Listed here are 14 crystals that contain tellurium with their formation energy, band gap and mean nearest-neighbour distance, calculated with revTPSS in VASP. The mean atomic mass is not a calculated result. It follows from the formula. Some of these crystals exist only on paper. The calculations do not show whether all of them can be made.

```
crystal,formation energy (eV/atom),band gap (eV),mean atomic mass (u),mean nearest-neighbour distance (Å)
WTeO6 (P4mm),-1.3559,0.7,50.93,1.871
Li2ZrTeO6 (R3),-2.1515,3.2,32.87,1.961
MnCoTe (half-Heusler),-0.1013,0.0,80.49,2.501
LiScTeS (Pmm2),-1.3835,0.0,52.89,2.519
Mg2TeS (Cm),-1.1496,2.2,52.07,2.555
PtGeTeS (R3m),-0.0316,0.0,106.84,2.627
Y2TeS2 (I4_1md),-1.5449,1.7,73.91,2.686
Hg4TeSe2S (P4/mmm),-0.0268,0.0,140.00,2.747
Ge4TeSe2S (P4/mmm),-0.1758,0.0,76.02,2.747
GeSnTeS (R3m),-0.2708,0.2,87.75,2.802
ZrTe (WC type),-1.0258,0.0,109.41,2.906
ZrTe (NiAs type),-0.9724,0.0,109.41,2.912
SrCaTeS (R3m),-1.9854,1.6,71.84,3.028
Pb3Te2Se (I4/mmm),-0.4261,0.5,159.30,3.136
```

The mean nearest-neighbour distance is largest for Pb3Te2Se and smallest for WTeO6. In general, a larger mean nearest-neighbour distance goes with a higher mean atomic mass, with some exceptions. SrCaTeS and PtGeTeS go against this tendency. The mean nearest-neighbour distance of SrCaTeS is larger (3.028 Å against 2.627 Å), yet its mean atomic mass is lower (71.84 u against 106.84 u).